## Table of mean nearest-neighbour distance, formation energy and density for crystals that contain zirconium

The table below lists mean nearest-neighbour distance, formation energy and density for 7 crystals that contain zirconium. These are calculated values, obtained with MACE-MPA-0 using MACE 0.3.16. The mean atomic mass is listed for reference. It is fixed by the formula rather than computed.

```
crystal              mean atomic mass (u)  mean nearest-neighbour distance (Å)  formation energy (eV/atom)  density (g/cm³)
ZrHf3Se8 (Immm)                    104.87                                2.628                       -1.18              6.5
BaZrNbPbO6 (P4/nmm)                 62.47                                2.238                       -2.72              7.1
Zr4HfTiN6 (Pm)                      56.27                                2.234                       -1.74              8.0
PbZrO3 (Pnma)                       69.28                                2.225                       -2.59              7.9
Zr3TiO8 (Pmmm)                      37.46                                2.164                       -3.30              5.7
ZrNbSiO6 (P3m1)                     34.25                                1.988                       -2.55              5.7
Mg2ZrTiO6 (R3)                      28.37                                1.988                       -3.16              4.2
```

In most cases, a crystal whose mean nearest-neighbour distance is larger also has a mean atomic mass that is higher. BaZrNbPbO6 goes against this. Its mean nearest-neighbour distance is larger than that of PbZrO3 (2.238 Å against 2.225 Å), yet its mean atomic mass is lower (62.47 u against 69.28 u).